## Table of ionisation energy, minimum direct gap and electron affinity for sheets that contain sulfur

Below are ionisation energy, minimum direct gap and electron affinity of 8 sheets that contain sulfur. All values were calculated in VASP 6.6.1 with r2SCAN. Before these calculations, each structure was relaxed with r2SCAN+D3(BJ).

```
crystal            form  ionisation energy (eV)  minimum direct gap (eV)  electron affinity (eV)
WMoSe2S2       3 layers                     5.3                    1.522                   4.116
WS3        single layer                     6.0                    1.292                   4.668
TiZnAs2S8      2 layers                     6.2                    0.626                   5.540
HfS3       single layer                     6.2                    1.499                   4.737
Sn3Se4S2       2 layers                     6.4                    1.164                   5.236
SnSeS          2 layers                     6.4                    1.358                   5.236
Pd3P2S8        2 layers                     6.6                    1.996                   4.731
TiSn2S6        2 layers                     6.7                    1.221                   5.887
```

A larger electron affinity tends to go with a smaller minimum direct gap, with some exceptions. HfS3 is an exception: its electron affinity is larger than that of WS3 (4.737 eV against 4.668 eV), yet its minimum direct gap is larger (1.499 eV against 1.292 eV). WS3 and Pd3P2S8 have nearly the same electron affinity (4.668 eV and 4.731 eV) but a clearly different minimum direct gap (1.292 eV and 1.996 eV). Pd3P2S8 has the largest minimum direct gap (1.996 eV), TiZnAs2S8 the smallest minimum direct gap (0.626 eV).